The table lists the formation energy, shear modulus and bulk modulus of 11 crystals of 6 elements, calculated with MACE-MPA-0 in MACE 0.3.16.

```
crystal	structure	formation energy (eV/atom)	shear modulus (GPa)	bulk modulus (GPa)
Al2InBSb2AsP	Pm	-0.006	24.1	64
BaLi2MgAsPO8	P3	-2.487	50.5	84
Cd2Cu2Ag2GeSnSe8	C2	-0.350	13.9	46
Ba3Zn3AsPTeO14	P3	-2.196	31.0	75
SrLi2MgAsPO8	P3	-2.487	46.0	87
SnPbBiSbCl2O4	Cm	-1.431	16.7	41
Mg5Cd2Hg3TeSeS8	Pm	-0.813	15.6	46
Al2InBSb2AsP	Pmm2	-0.008	25.2	63
Cu4Hg2GePbSe2S6	Cm	-0.228	16.7	55
SnPbBiSbCl2O4	Amm2	-1.430	15.3	36
MnFe2Co2NiPdPt	R3m	0.035	63.5	154
```

Crystals with a higher shear modulus tend to have a higher bulk modulus as well. An exception is SnPbBiSbCl2O4 (Cm). With a higher shear modulus than Cd2Cu2Ag2GeSnSe8 (16.7 GPa and 13.9 GPa), it has the lower bulk modulus (41 GPa and 46 GPa). The 3 crystals that contain tin have a mean bulk modulus of 41 GPa, against 78 GPa for the others.